# Table of band gap and formation energy for crystals that contain yttrium

With r2SCAN in GPAW 26.7.0, the band gap and formation energy were calculated for 9 crystals that contain yttrium, and the table collects the results. Only the mean atomic mass is taken directly from the formula.

| crystal | structure | band gap (eV) | mean atomic mass (u) | formation energy (eV/atom) |
|---|---|---|---|---|
| YNbN2 | P-6m2 | 0.0 | 52.5 | -1.500 |
| Y3TlC | Pm-3m | 0.0 | 96.6 | -0.697 |
| Y3InP2N2 | P4/mmm | 0.0 | 58.9 | -1.082 |
| YSc2AlN4 | Cmme | 0.8 | 32.7 | -1.726 |
| Y2AlIn3N6 | Amm2 | 0.9 | 52.8 | -0.723 |
| Y2Sc2InN5 | C2/m | 1.2 | 45.3 | -1.606 |
| YSc2Al3N6 | Cm | 1.4 | 28.7 | -1.543 |
| CsYHgS3 | Cmcm | 2.5 | 86.4 | -1.552 |
| Y2Si2O7 | Fd-3m | 5.6 | 31.5 | -3.333 |

Where the formation energy is higher, the band gap is mostly smaller. The tendency does not hold for YSc2Al3N6 and YSc2AlN4: the formation energy of YSc2Al3N6 is higher (-1.543 eV/atom against -1.726 eV/atom), but its band gap, 1.4 eV, is larger than that of YSc2AlN4, 0.8 eV. A further exception is Y2AlIn3N6. Its formation energy of -0.723 eV/atom is higher than that of YNbN2 (-1.500 eV/atom), yet its band gap of 0.9 eV is larger than the 0.0 eV of YNbN2. The 6 crystals that contain nitrogen have a mean band gap of 0.7 eV, the others one of 2.7 eV.